### Table of maximum shift of a host atom, outward shift of the neighbours and defect formation energy for calcium vacancies in crystals that contain oxygen

Below are the maximum shift of a host atom, outward shift of the neighbours and defect formation energy of 8 calcium vacancies in crystals that contain oxygen. They were calculated, not measured. The method was MACE-MPA-0, and the program was MACE.

| crystal | crystal structure | defect | max. shift of a host atom (Å) | mean outward shift of neighbours (Å) | defect formation energy (eV) |
|---|---|---|---|---|---|
| CaTaO3 | cubic perovskite | Ca vacancy, cell of 39 atoms | 0.13 | 0.129 | 0.2 |
| Ca3GeO | Imma | Ca vacancy (11-fold site), cell of 29 atoms | 0.39 | 0.105 | 1.3 |
| Ca3BAsO3 | P6_3/mmc | Ca vacancy (6-fold site), cell of 47 atoms | 0.25 | 0.113 | 2.1 |
| Ca4SbPO | I4mm | Ca vacancy (6-fold site), cell of 34 atoms | 0.54 | 0.542 | 2.4 |
| CaLaAlO4 | I4mm | Ca vacancy, cell of 34 atoms | 0.23 | 0.141 | 6.9 |
| SrCaCu2O4 | P4/mmm | Ca vacancy, cell of 31 atoms | 0.15 | 0.150 | 7.0 |
| CaGa2O4 | spinel | Ca vacancy, cell of 27 atoms | 0.06 | 0.038 | 7.8 |
| CaSeO4 | P6_222 | Ca vacancy, cell of 35 atoms | 0.46 | 0.059 | 10.4 |

No crystal in the table exceeds the maximum shift of a host atom of the Ca vacancy in Ca4SbPO, which is 0.54 Å. None falls below that of the Ca vacancy in CaGa2O4, which is 0.06 Å. Sorting the crystals by outward shift of the neighbours does not put them in any clear order of maximum shift of a host atom.